# Crystals that contain cadmium and their elastic constant C13, maximum zone-centre phonon frequency without LO shift and shear modulus

For each of 10 crystals that contain cadmium, the elastic constant C13, maximum zone-centre phonon frequency without LO shift and shear modulus were calculated using MACE-MPA-0 as implemented in MACE, and the results are collected in the following table.

```json
[
  {"crystal": "TaCd2BiO6", "structure": "R-3", "C13 (GPa)": 93.9, "max. phonon at Γ, no LO shift (cm⁻¹)": 698.5, "shear modulus (GPa)": 53.8},
  {"crystal": "ZrCdB2O6", "structure": "R-3", "C13 (GPa)": 81.8, "max. phonon at Γ, no LO shift (cm⁻¹)": 1157.7, "shear modulus (GPa)": 53.1},
  {"crystal": "In2Cd2O5", "structure": "P6_3/mmc", "C13 (GPa)": 78.8, "max. phonon at Γ, no LO shift (cm⁻¹)": 546.3, "shear modulus (GPa)": 25.6},
  {"crystal": "MgMnCdO3", "structure": "P3m1", "C13 (GPa)": 72.5, "max. phonon at Γ, no LO shift (cm⁻¹)": 535.0, "shear modulus (GPa)": 20.0},
  {"crystal": "CaZn5CdCo5", "structure": "P3m1", "C13 (GPa)": 61.1, "max. phonon at Γ, no LO shift (cm⁻¹)": 295.7, "shear modulus (GPa)": 39.8},
  {"crystal": "BaCdSn2O6", "structure": "R3", "C13 (GPa)": 50.3, "max. phonon at Γ, no LO shift (cm⁻¹)": 592.0, "shear modulus (GPa)": 36.8},
  {"crystal": "CdHgTeS", "structure": "P-4m2", "C13 (GPa)": 32.8, "max. phonon at Γ, no LO shift (cm⁻¹)": 233.5, "shear modulus (GPa)": 13.1},
  {"crystal": "Be3CdTe2S2", "structure": "R3m", "C13 (GPa)": 29.8, "max. phonon at Γ, no LO shift (cm⁻¹)": 516.0, "shear modulus (GPa)": 25.6},
  {"crystal": "Cd3HgTe2S2", "structure": "P3m1", "C13 (GPa)": 27.1, "max. phonon at Γ, no LO shift (cm⁻¹)": 245.9, "shear modulus (GPa)": 13.3},
  {"crystal": "Cd2AsI", "structure": "R-3m", "C13 (GPa)": 24.3, "max. phonon at Γ, no LO shift (cm⁻¹)": 112.6, "shear modulus (GPa)": 6.1}
]
```

- On the whole, the shear modulus tends to be higher where the maximum zone-centre phonon frequency without LO shift is higher.
- A comparison of In2Cd2O5 and CaZn5CdCo5 runs against this tendency. In2Cd2O5 has the higher maximum zone-centre phonon frequency without LO shift of the two (546.3 cm⁻¹ against 295.7 cm⁻¹), while its shear modulus (25.6 GPa) is lower than that of CaZn5CdCo5 (39.8 GPa).
- The mean shear modulus is 37.9 GPa for the 5 crystals that contain oxygen and 19.6 GPa for those that do not.

The calculations say nothing about whether all of these crystals can be made. Some of them have so far been described only on paper.